# Survey of crystals of space group P1: density, effective hole mass and effective electron mass

For 9 crystals of space group P1, the density, effective hole mass and effective electron mass were calculated with PBEsol, using the unnamed plane-wave code. The table collects the results.

```
crystal,density (g/cm³),hole mass (mₑ),electron mass (mₑ)
TaVMoO8,5.16,1.790,0.698
Zn4Cd8Te4Se3S5,5.41,0.240,0.087
Al3Ga2In3As2P6,4.12,0.266,0.147
ZrHf3S8,6.36,0.348,0.615
MgZnCd2Te2Se2,5.21,0.224,0.095
Zn2HgS3,6.23,0.550,0.178
MgZnCd6Hg2Se10,5.92,0.111,0.039
PdPt3Te2Se2S4,7.73,0.702,0.538
Mg3ZnSi4N8,3.57,1.211,0.354
```

The highest density belongs to PdPt3Te2Se2S4 (7.73 g/cm³), the lowest density to Mg3ZnSi4N8 (3.57 g/cm³). Knowing the effective hole mass of a crystal here says little about its density. For the density, the mean is 6.43 g/cm³ over the 4 crystals that contain sulfur and 4.80 g/cm³ over all others.